Results for crystals that contain cobalt: longitudinal speed of sound, Debye temperature and shear modulus

Below are 11 crystals that contain cobalt with their longitudinal speed of sound, Debye temperature and shear modulus, each calculated with PET-OMat-S using UPET.

| crystal | longitudinal speed of sound (km/s) | elastic Debye temperature (K) | shear modulus (GPa) |
|---|---|---|---|
| MnCoB2 (P2_1/m) | 8.1 | 767 | 150.85 |
| Mn2CoSi (F-43m) | 7.1 | 587 | 114.97 |
| Ti4Fe3Co (Im-3m) | 6.5 | 485 | 78.27 |
| Al5CoNi2PtRu (Amm2) | 5.8 | 428 | 71.05 |
| AlCo2Cu2 (I4/mmm) | 5.4 | 391 | 54.62 |
| CoNi2PdPt (Pm) | 5.0 | 373 | 84.87 |
| Sc4FeCo3Rh4 (P2/m) | 5.2 | 359 | 53.29 |
| CoPdSiGe (P4mm) | 5.3 | 349 | 50.20 |
| CoNi3Pt4 (P4mm) | 4.4 | 315 | 79.09 |
| CoCuPdSn (Pmm2) | 4.2 | 261 | 35.63 |
| Fe3Co4Ni2Sn3 (P-3m1) | 4.5 | 231 | 23.70 |

- MnCoB2 shows the highest longitudinal speed of sound in the table, at 8.1 km/s, while CoCuPdSn shows the lowest longitudinal speed of sound, at 4.2 km/s.
- As a rule, the Debye temperature is higher where the longitudinal speed of sound is higher, with some exceptions.
- One exception involves CoPdSiGe and CoNi2PdPt. The longitudinal speed of sound of CoPdSiGe (5.3 km/s) exceeds that of CoNi2PdPt (5.0 km/s), while its Debye temperature (349 K) is lower than that of CoNi2PdPt (373 K).
- Averaged over the 4 crystals that contain nickel, the longitudinal speed of sound is 4.9 km/s. The remaining crystals average 6.0 km/s.